Density, band gap and lattice parameter c of crystals with the wurtzite structure

Using Quantum ESPRESSO 7.5 at the RPBE level, we obtain the density, band gap and lattice parameter c for 8 crystals with the wurtzite structure. The table below summarizes them.

```
crystal  density (g/cm³)  band gap (eV)  c (Å)
InN                  6.5            0.0   5.82
WC                  12.7            0.0   6.01
WN                  13.7            0.0   6.47
MnSe                 4.1            0.4   6.90
CdSe                 5.1            0.6   7.26
GaN                  5.8            1.7   5.28
AlN                  3.2            4.0   5.04
BN                   3.4            5.4   4.23
```

For the density, WN marks the upper end of the table at 13.7 g/cm³, and AlN marks the lower end at 3.2 g/cm³. Crystals with a higher density mostly have a smaller band gap. One exception concerns GaN and MnSe: GaN has the higher density, 5.8 g/cm³ compared with 4.1 g/cm³, but its band gap, 1.7 eV, is larger than the 0.4 eV of MnSe. The series BN 3.4 g/cm³, AlN 3.2 g/cm³, GaN 5.8 g/cm³, InN 6.5 g/cm³ changes only one element, moving down its group, but the density follows no single direction.

The band gaps from RPBE tend to be smaller than those found by measurement. With RPBE, calculated volumes tend to come out slightly too large, and the densities correspondingly slightly too low.